Below are 15 crystals of space group P3m1 that contain carbon with their c-axis Drude plasma energy, lattice parameter a and density of states near the Fermi level. All values were calculated with PBEsol using VASP 6.6.1.

\begin{tabular}{lrrr}
\hline
crystal & c-axis Drude plasma energy (eV) & a (Å) & DOS within 0.2 eV of the Fermi level (states/eV per atom) \\
\hline
Ta2VMoC2 & 4.28 & 3.04 & 0.41 \\
Ti2Ta2CN & 3.18 & 3.04 & 0.67 \\
VW2CN2 & 3.94 & 2.84 & 0.34 \\
TiTaVC3 & 4.39 & 3.05 & 0.33 \\
Zr2HfC2N & 4.22 & 3.26 & 0.17 \\
AlWAsC & 8.95 & 3.58 & 0.53 \\
HfNbMo2C2 & 2.76 & 3.10 & 0.45 \\
Ti2NbCN2 & 6.28 & 3.04 & 0.38 \\
ZrNbCN & 4.61 & 3.13 & 0.20 \\
WMoSiC & 4.75 & 2.96 & 0.34 \\
TiNbC & 3.99 & 3.06 & 0.97 \\
TiTaNb2C2 & 2.94 & 3.08 & 0.72 \\
Sn5C & 2.06 & 4.24 & 0.31 \\
Nb2VCN2 & 2.07 & 2.90 & 0.49 \\
TaW2CN2 & 3.79 & 2.90 & 0.31 \\
\hline
\end{tabular}

Of all entries, AlWAsC has the highest c-axis Drude plasma energy, at 8.95 eV, and Sn5C the lowest, at 2.06 eV. Sorting by c-axis Drude plasma energy gives no recognisable order in density of states near the Fermi level.

The c-axis Drude plasma energy hardly separates VW2CN2 (3.94 eV) from TiNbC (3.99 eV). Their density of states near the Fermi level does: 0.34 states/eV per atom against 0.97 states/eV per atom. The mean c-axis Drude plasma energy is 5.36 eV among the 4 crystals that contain tungsten and 3.71 eV among the rest.